### Calculated elastic constant C13 and maximum zone-centre phonon frequency without LO shift for crystals of space group P4/mmm

For 14 crystals of space group P4/mmm, the elastic constant C13 and maximum zone-centre phonon frequency without LO shift were calculated with PET-MAD-S 1.6, using UPET, and are listed in the table.

```
crystal	C13 (GPa)	max. phonon at Γ, no LO shift (cm⁻¹)
HfWC2	124	664
Ti4Al5Ag	83	328
KBr2Cl	1	273
RhW	204	195
Rb4HCl3	4	553
MgSnTeSe	17	173
Rb2AgBiCl6	11	250
Rb4Cd2CS2	10	239
NbCu2Ir	137	221
TiVCN	106	611
CsSnBrCl2	9	72
CaMg2Pb	27	195
Li4BN2Cl	0	1711
Hg3PtTeSe3	45	171
```

Among these crystals, Li4BN2Cl has the highest maximum zone-centre phonon frequency without LO shift (1711 cm⁻¹) and CsSnBrCl2 the lowest (72 cm⁻¹). In this table, the maximum zone-centre phonon frequency without LO shift and the elastic constant C13 show no clear relation to each other.